Here you find 8 films that contain sodium with their mean nearest-neighbour distance, electron affinity and minimum direct gap, each calculated with PBE in VASP.

| crystal | crystal structure | film | mean nearest-neighbour distance (Å) | electron affinity (eV) | minimum direct gap (eV) |
|---|---|---|---|---|---|
| KNa2F3(001) | – | 8 Å, Na at the surface | 2.472 | 1.9 | 4.80 |
| NaBiS2(010) | Fdd2 | 8.8 Å | 2.675 | 3.8 | 1.25 |
| Na2TeO3(100) | Pma2 | 10.6 Å | 2.066 | 1.4 | 3.13 |
| NaNO2(010) | Imm2 | 13.7 Å | 1.564 | 4.3 | 1.98 |
| Na3Ag2F5(010) | Immm | 9.7 Å | 2.384 | 3.6 | 1.51 |
| NaBiO2(001) | C2/c | 7.2 Å | 2.217 | 3.0 | 1.35 |
| Na2S(110) | antifluorite | 7.0 Å | 2.776 | 2.5 | 2.14 |
| NaLiCl2O8(010) | Amm2 | 10.2 Å | 1.580 | 2.3 | 5.32 |

In general, a larger minimum direct gap goes with a smaller electron affinity in this table. NaNO2(010) and NaBiO2(001) go against the tendency. The minimum direct gap of NaNO2(010) is larger (1.98 eV, compared with 1.35 eV), and still its electron affinity is larger: 4.3 eV compared with 3.0 eV. The minimum direct gap ranges from 1.25 eV for NaBiS2(010) up to 5.32 eV for NaLiCl2O8(010).